## Calculated mean nearest-neighbour distance and band gap for crystals of space group R3m that contain tin

Calculations with LAK in VASP gave mean nearest-neighbour distance and band gap for 14 crystals of space group R3m that contain tin, as tabulated below.

| crystal | mean nearest-neighbour distance (Å) | band gap (eV) |
|---|---|---|
| HfSnO3 | 2.06 | 3.30 |
| TiSnPb2O6 | 2.09 | 3.11 |
| ZrGe2SnO6 | 2.01 | 2.68 |
| SiSnC2 | 1.96 | 1.66 |
| Si4SnC5 | 1.91 | 1.50 |
| HfGe2Sn | 2.70 | 0.33 |
| MgSnN2 | 2.06 | 0.22 |
| Si5Ge4Sn | 2.45 | 0.16 |
| SiSn | 2.57 | 0.00 |
| Si3Ge4Sn2C | 2.38 | 0.00 |
| SiGeSn2 | 2.64 | 0.00 |
| SnPbSbP | 2.81 | 0.00 |
| Si4Ge7Sn3 | 2.49 | 0.00 |
| SiGe2Sn | 2.50 | 0.00 |

TiSnPb2O6 (mean nearest-neighbour distance 2.09 Å, band gap 3.11 eV) and MgSnN2 (mean nearest-neighbour distance 2.06 Å, band gap 0.22 eV) match closely in mean nearest-neighbour distance but not in band gap. Band gap generally runs against mean nearest-neighbour distance: crystals whose mean nearest-neighbour distance is larger mostly have a smaller band gap.

Compare HfGe2Sn and Si3Ge4Sn2C: HfGe2Sn has the larger mean nearest-neighbour distance (2.70 Å, 2.38 Å), yet its band gap of 0.33 eV is larger than that of Si3Ge4Sn2C, 0.00 eV. The 3 crystals that contain oxygen have a mean band gap of 3.03 eV. The others average 0.35 eV.